## Data set: volume per atom and band gap of crystals that contain selenium

GPAW 26.7.0 was used with RPBE+D3 to calculate the volume per atom and band gap of the 8 crystals that contain selenium tabulated below. The mean atomic mass is not a calculated result. It follows directly from the chemical formula.

\begin{tabular}{lrrrr}
\hline
crystal & structure & volume per atom (Å³) & band gap (eV) & mean atomic mass (u) \\
\hline
Ca2SeO & P4/mmm & 21.4 & 2.1 & 43.78 \\
ZnSe & wurtzite & 22.9 & 1.5 & 72.18 \\
GaSe & R3m & 25.4 & 0.8 & 74.35 \\
SnSe2 & P6\_3mc & 27.1 & 0.5 & 92.22 \\
GaInSe2 & P6\_3mc & 27.8 & 0.4 & 85.62 \\
InSe & P-6m2 & 30.3 & 0.3 & 96.90 \\
GaTlTeSe & R3m & 31.1 & 0.2 & 120.17 \\
Cu2TeSe & P-6m2 & 18.8 & 0.0 & 83.42 \\
\hline
\end{tabular}

Across the set, volume per atom ranges from 18.8 Å³ for Cu2TeSe to 31.1 Å³ for GaTlTeSe. As a rule, though not without exception, a higher mean atomic mass is accompanied by a larger volume per atom in this set. One counter-example is Cu2TeSe, whose mean atomic mass of 83.42 u is higher than the 72.18 u of ZnSe. Even so, its volume per atom is smaller, at 18.8 Å³ compared with 22.9 Å³.